The table lists band gaps for 6 crystals of space group Cm, calculated with vdW-DF-C09 in SIESTA. The crystal structures used here had been relaxed with rVV10. The mean atomic mass column comes from the chemical formula, not from the calculations.

| crystal | mean atomic mass (u) | band gap (eV) |
|---|---|---|
| Zn5Ge3O8 | 42 | 0.00 |
| CrW2MoO12 | 44 | 1.17 |
| Cd5Ge3O8 | 57 | 0.00 |
| Ge3Sn5O8 | 59 | 0.75 |
| Sc4Te5Se | 90 | 0.41 |
| NbWTe4 | 131 | 0.00 |

The table gives no clear connection between band gap and mean atomic mass.